## Table of cohesive energies for crystals of two elements

Here are 7 crystals of two elements with their cohesive energies. The values were calculated with PBE+D3(BJ), using the unnamed plane-wave code. Unlike the other columns, the mean atomic mass is simply worked out from the formula and is not a computed result.

\begin{tabular}{lrr}
\hline
crystal & cohesive energy (eV/atom) & mean atomic mass (u) \\
\hline
Ge3Si (I4/mmm) & 3.9 & 61.5 \\
SnSb (Fm-3m) & 3.4 & 120.2 \\
YGa2 (AlB2 type) & 4.2 & 76.1 \\
TaSe2 (P-3m1) & 5.7 & 113.0 \\
GaAs (Pa-3) & 3.4 & 72.3 \\
Mo2N (I4\_1/amd) & 6.8 & 68.6 \\
CdS (Fm-3m) & 2.8 & 72.2 \\
\hline
\end{tabular}

Knowing the mean atomic mass of a crystal here tells you little about its cohesive energy.